I calculated the surface energy and minimum direct gap for 19 films with (010) faces with PBE, using GPAW, and put the results in the table below.

| crystal | crystal structure | film | surface energy (J/m²) | minimum direct gap (eV) |
|---|---|---|---|---|
| InSb3Te4Se2(010) | Cm | 8.4 Å | 0.138 | 1.11 |
| KCdCl3(010) | Pnma | 6.1 Å | 0.139 | 3.58 |
| TaTlS3(010) | Pnma | 3.5 Å | 0.155 | 1.27 |
| Ge5Te3SeS(010) | Cm | 8.2 Å | 0.201 | 0.89 |
| Li4SiGeS6(010) | Cm | 5.9 Å | 0.233 | 2.49 |
| Na2S(010) | Pnma | 4.3 Å | 0.299 | 1.64 |
| Na3ScCl6(010) | P2_1/c | 3.6 Å | 0.328 | 2.27 |
| In4SbAsP2(010) | Cm | 4.4 Å | 0.363 | 1.67 |
| GaIn2Sb2As(010) | Cm | 6.7 Å | 0.428 | 0.74 |
| NbBiO4(010) | P2/c | 17.2 Å | 0.460 | 2.22 |
| TiO2(010) | Pbca | 4.6 Å | 0.610 | 3.38 |
| AlGa2As2P(010) | Imm2 | 8.0 Å | 0.691 | 1.53 |
| Al2GaAs3(010) | Imm2 | 12.2 Å | 0.733 | 1.44 |
| Al3AsP2(010) | Imm2 | 17.6 Å | 0.889 | 1.59 |
| MgZn2CdO4(010) | Cm | 6.8 Å | 1.044 | 1.45 |
| Ge2SnN4(010) | P2_1/m | 6.4 Å | 1.586 | 0.59 |
| HfO2(010) | Pca2_1 | 5.0 Å | 1.622 | 3.60 |
| SiGeN2O(010) | Cc | 8.5 Å | 1.738 | 2.29 |
| SiO2(010) | Pna2_1 | 7.1 Å | 1.843 | 3.63 |

The largest minimum direct gap here belongs to SiO2(010), at 3.63 eV. The smallest minimum direct gap belongs to Ge2SnN4(010), at 0.59 eV. I don't see any clear relation between the minimum direct gap and the surface energy in this table. The 6 crystals that contain oxygen have a mean minimum direct gap of 2.76 eV. The rest come to 1.60 eV.